### Calculated density, volume per atom, density of states near the Fermi level and formation energy for crystals that contain ruthenium

This entry holds the density, volume per atom, density of states near the Fermi level and formation energy of 13 crystals that contain ruthenium, as calculated with r2SCAN in the unnamed code.

```
crystal	structure	density (g/cm³)	volume per atom (Å³)	DOS within 0.2 eV of the Fermi level (states/eV per atom)	formation energy (eV/atom)
Al5Ru	Pmmm	4.4	14.885	0.372	-0.272
Ti2CuRu	P2_1/m	7.3	14.707	0.836	-0.230
Al3NiRu2	P4/mmm	7.4	12.821	0.530	-0.734
Zr2RuB	P6_3/mmc	7.4	16.461	0.812	-0.283
Zr2RuN	P6_3/mmc	8.1	15.159	0.347	-1.058
LaRu2	P6/mmm	8.3	22.759	0.999	-0.014
NbAl2Ru3	P-3m1	8.8	14.139	0.427	-0.731
Nb7Ru	I4/mmm	9.0	17.321	0.799	-0.147
PtIrRu3Si5	P4mm	10.7	12.954	0.338	-0.451
TiNb3Ru5W	Pm	11.0	15.342	0.581	-0.318
CoRu2	P-62m	11.6	12.433	1.164	0.201
Rh2Ru	Immm	12.5	13.628	0.901	0.010
Ru8W	I4/mmm	13.3	13.816	1.080	0.100
```

CoRu2 has the highest formation energy here, at 0.201 eV/atom, and Zr2RuN the lowest, at -1.058 eV/atom. Broadly, a higher formation energy comes with a higher density of states near the Fermi level in this table, although the pattern is not strict. Compare Al5Ru and Al3NiRu2: formation energy -0.272 eV/atom and -0.734 eV/atom, density of states near the Fermi level 0.372 states/eV per atom and 0.530 states/eV per atom. Here the crystal with the higher formation energy has the lower density of states near the Fermi level, against the trend.